**Exercise: band gap and electron affinity for a set of films that contain mercury**

Consider the following 9 films that contain mercury. Their band gap and electron affinity were calculated using Quantum ESPRESSO 7.5 at the PBEsol level, and the results are given in the table.

\begin{tabular}{lrrrr}
\hline
crystal & crystal structure & film & band gap (eV) & electron affinity (eV) \\
\hline
ZnHgS2(11-20) & P3m1 & 3.9 Å & 2.186 & 3.891 \\
Mg3Hg2SeS4(11-20) & R3m & 4.1 Å & 2.029 & 3.786 \\
HgCdTe2(11-20) & P3m1 & 4.6 Å & 1.897 & 3.465 \\
MgZnHgTe3(11-20) & P3m1 & 9.0 Å & 1.438 & 3.886 \\
CdHg2S3(11-20) & P3m1 & 4.2 Å & 1.421 & 4.209 \\
Mg3Zn2HgO6(100) & C2 & 9.8 Å & 1.295 & 4.619 \\
ZnHg4Se5(11-20) & R3m & 4.3 Å & 1.279 & 4.133 \\
ZnHg4Te5(11-20) & R3m & 6.8 Å & 0.882 & 4.076 \\
HgS(110) & zinc blende & 8.3 Å & 0.670 & 4.860 \\
\hline
\end{tabular}

As a general tendency, where the band gap is larger, the electron affinity is smaller. Compare ZnHgS2(11-20) with HgCdTe2(11-20). The band gap of ZnHgS2(11-20) is larger (2.186 eV against 1.897 eV), while its electron affinity is larger (3.891 eV against 3.465 eV). Splitting the table, the mean electron affinity is 3.809 eV for the 3 crystals that contain tellurium and 4.250 eV for the remaining ones. At one end of the range of electron affinities stands HgS(110), with 4.860 eV. At the other end is HgCdTe2(11-20), with 3.465 eV.